The table below lists the effective electron mass and lattice parameter a of 7 crystals of space group P2 that contain sulfur, all calculated with PBE in VASP 6.6.1.

```
crystal    electron mass (mₑ)  a (Å)
ZrSiGeS6                  1.1   6.54
TiSiS4                    1.0   6.74
SiGeTeS3                  0.8   6.19
WSiGeS6                   0.7   6.25
ZrHfGe2S8                 0.4   6.33
AlGaCdS4                  0.2   5.64
CdHgTeS                   0.2   7.79
```

There is no clear trend linking effective electron mass and lattice parameter a among these crystals. Of all the crystals here, CdHgTeS has the largest lattice parameter a (7.79 Å) and AlGaCdS4 the smallest (5.64 Å).